Point defects in crystals that contain selenium: maximum gap near the Fermi level and maximum atomic spin moment

For 9 point defects in crystals that contain selenium, the maximum gap near the Fermi level and maximum atomic spin moment were calculated with WC using SIESTA, and the results are collected in the table below. Each structure had already been relaxed with PBEsol, and these calculations were performed on the resulting geometries.

| crystal | crystal structure | defect | max. gap near the Fermi level (eV) | max. spin moment of an atom (μB) |
|---|---|---|---|---|
| Cd4TeSeS2 | R3m | Cd vacancy (next to 1 S and 3 Se), cell of 31 atoms | 0.607 | 0.046 |
| ZnSe | I-4m2 | H interstitial, +1.2% biaxial strain in the (001) plane, cell of 33 atoms | 1.154 | 0.316 |
| Fe2Se3O9 | P6_3/m | Fe vacancy, cell of 27 atoms | 0.519 | 3.847 |
| GaSe | – | Se-on-Ga antisite, sheet, cell of 36 atoms | 0.842 | 0.366 |
| AlCuSe2 | I-42d | Cu-on-Al antisite, cell of 32 atoms | 1.168 | 0.002 |
| Cd5SeS4 | Cm | Mn-doped, cell of 30 atoms | 0.678 | 4.317 |
| CdSeO3 | Pnma | 4.17% N | 2.175 | 0.684 |
| In2SeS | – | Sb-doped, sheet, cell of 32 atoms | 1.237 | 0.391 |
| PbPSe3 | P2_1/c | I-doped, cell of 40 atoms | 0.875 | 0.281 |

The maximum gap near the Fermi level ranges from 0.519 eV for the Fe vacancy in Fe2Se3O9 up to 2.175 eV for CdSeO3 with 4.17% N. Within this set, knowing the maximum gap near the Fermi level of a crystal says little about its maximum atomic spin moment.